Listed below are 6 crystals of the CsCl type that contain oxygen with their volume per atom and band gap, all calculated with PBE using the unnamed code.

\begin{tabular}{lrr}
\hline
crystal & volume per atom (Å³) & band gap (eV) \\
\hline
RhO & 10.5 & 0.00 \\
CO & 7.8 & 0.00 \\
SrO & 15.4 & 2.81 \\
CaO & 12.6 & 2.78 \\
SeO & 12.5 & 0.00 \\
MgO & 9.4 & 2.27 \\
\hline
\end{tabular}

Along the series MgO 2.27 eV, CaO 2.78 eV, SrO 2.81 eV, each step down the group raises the band gap. As a tendency, the band gap increases with the volume per atom. An exception appears when SeO is compared with MgO. With a volume per atom of 12.5 Å³ against 9.4 Å³, SeO has the larger volume per atom, while its band gap (0.00 eV) is smaller than that of MgO (2.27 eV).